Crystals of space group C2, calculated formation energy, minimum direct gap and effective electron mass

The 18 crystals of space group C2 in the table come with their formation energy, minimum direct gap and effective electron mass. These are PBEsol results from GPAW. The mean atomic mass follows directly from each formula.

| crystal | formation energy (eV/atom) | minimum direct gap (eV) | mean atomic mass (u) | electron mass (mₑ) |
|---|---|---|---|---|
| ZnHg2Te3 | −0.1723 | 0.7 | 142 | 0.23 |
| SiGeSn2Se4S4 | −0.3612 | 1.7 | 65 | 0.27 |
| Ti2GeO6 | −2.5262 | 3.8 | 29 | 1.80 |
| AlGaCu2Te2Se2 | −0.3809 | 0.4 | 80 | 0.07 |
| Li6HS2I | −1.0344 | 3.6 | 23 | 0.45 |
| Zr2HfO6 | −3.1611 | 4.7 | 51 | 0.63 |
| LaScSi2O7 | −3.1979 | 4.9 | 32 | 2.07 |
| Zn2Sn2AsP3 | −0.1798 | 0.6 | 67 | 0.05 |
| MgHgAs2O7 | −1.3492 | 1.8 | 44 | 0.31 |
| Li6HS2Br | −1.0813 | 3.7 | 19 | 0.51 |
| Ga3In5Se8 | −0.4110 | 0.6 | 88 | 0.29 |
| MgCdAs2O7 | −1.5361 | 2.5 | 36 | 0.34 |
| HfSi2GeO8 | −2.5582 | 4.4 | 36 | 0.62 |
| AlGa3Ag4Se8 | −0.4487 | 0.4 | 81 | 0.06 |
| MgZnAs2O7 | −1.5913 | 2.8 | 32 | 0.34 |
| HfWO5 | −2.6873 | 2.4 | 63 | 1.95 |
| Te8O | −0.0928 | 0.6 | 115 | 0.17 |
| Si2Se3S | −0.4634 | 2.4 | 54 | 0.47 |

The minimum direct gap decreases steadily along MgZnAs2O7 2.8 eV, MgCdAs2O7 2.5 eV, MgHgAs2O7 1.8 eV. On the whole, the minimum direct gap is larger in crystals whose effective electron mass is larger. Compare HfWO5 (effective electron mass 1.95 mₑ, minimum direct gap 2.4 eV) with Li6HS2Br (effective electron mass 0.51 mₑ, minimum direct gap 3.7 eV). Here the crystal with the larger effective electron mass has the smaller minimum direct gap. The mean minimum direct gap is 0.5 eV for the 3 crystals that contain gallium. It is 2.7 eV for all other entries.